### Table of maximum atomic spin moment and formation energy for crystals that contain germanium

The values below were calculated, not measured. They cover maximum atomic spin moment and formation energy for 13 crystals that contain germanium and were obtained with PBE in VASP. The mean atomic mass came from the formula, not from the calculations.

```
crystal	structure	max. spin moment of an atom (μB)	mean atomic mass (u)	formation energy (eV/atom)
ScCr6AlGe5	P-6m2	0.0	57	-0.21
Co6Ge4C	P6_3/mmc	0.0	60	-0.16
ZrCr6Ge6	P6/mmm	0.0	65	-0.19
ScNiGe	Pnma	0.0	59	-0.81
NbV2Ge2	P4/mbm	0.0	68	-0.27
LuNiGe3	Cmmm	0.0	90	-0.51
Ni2GeAs	Pmmn	0.0	66	-0.28
Ti4CoGe7	I-4m2	1.0	63	-0.37
Zr10Cr3Ge	Ama2	1.8	81	-0.01
MnFe5Ge2Sn2	Cm	2.2	72	-0.04
LuFe9Ge2	I4_1/amd	2.3	69	-0.12
Mn4Co10WGe5	R-3m	3.2	68	-0.18
Mn2AuGe	P4/mmm	3.6	95	0.05
```

Where the formation energy was higher, the maximum atomic spin moment was mostly larger too. Against this tendency, Co6Ge4C had a higher formation energy than Ti4CoGe7 (-0.16 eV/atom and -0.37 eV/atom) but a smaller maximum atomic spin moment (0.0 μB and 1.0 μB).

Whether every crystal listed here can actually be made was not established by these calculations. Some are known only as calculated structures.